Computed values of defect formation energy, maximum shift of a host atom and maximum gap near the Fermi level for lithium interstitials in crystals that contain nitrogen

The following values of defect formation energy, maximum shift of a host atom and maximum gap near the Fermi level were computed for 10 lithium interstitials in crystals that contain nitrogen. All calculations were performed with PBEsol in VASP.

| crystal | crystal structure | defect | defect formation energy (eV) | max. shift of a host atom (Å) | max. gap near the Fermi level (eV) |
|---|---|---|---|---|---|
| BN | wurtzite | Li interstitial, +1.5% biaxial strain in the (0001) plane, cell of 37 atoms | 7.0 | 0.114 | 4.7 |
| AlN | zinc blende | Li interstitial, cell of 33 atoms | 2.1 | 0.100 | 3.1 |
| Si3Ge3N8 | P3 | Li interstitial, cell of 29 atoms | 0.8 | 0.190 | 3.0 |
| GaAl3N4 | P-42m | Li interstitial, −3% biaxial strain in the (001) plane, cell of 33 atoms | 2.5 | 0.114 | 3.0 |
| HfSi5N8 | I-4 | Li interstitial, cell of 29 atoms | 2.6 | 0.341 | 2.6 |
| ScGaN2 | P3m1 | Li interstitial, cell of 37 atoms | 1.2 | 0.145 | 2.0 |
| ScAl2InN4 | P3m1 | Li interstitial, cell of 33 atoms | 1.2 | 0.105 | 1.7 |
| Sc3Al3GaIn4BN12 | P3 | Li interstitial, cell of 25 atoms | 0.9 | 0.225 | 1.0 |
| GaInN2 | P3m1 | Li interstitial, +1% biaxial strain in the (0001) plane, cell of 37 atoms | 0.4 | 0.109 | 0.3 |
| AlB4Sb4N | R3m | Li interstitial, cell of 31 atoms | 0.1 | 0.819 | 0.3 |

Averaged over the 3 crystals that contain indium, the maximum gap near the Fermi level comes to 1.0 eV, against 2.7 eV for the crystals that do not. Crystals with a larger maximum gap near the Fermi level are generally found to have a higher defect formation energy as well, although the trend is not followed in every case. If the Li interstitial in Si3Ge3N8 is compared with the Li interstitial in ScGaN2, the tendency is seen to be reversed. The maximum gap near the Fermi level of the Li interstitial in Si3Ge3N8 (3.0 eV) is larger than that of the Li interstitial in ScGaN2 (2.0 eV), whereas its defect formation energy (0.8 eV) is lower than that of the Li interstitial in ScGaN2 (1.2 eV).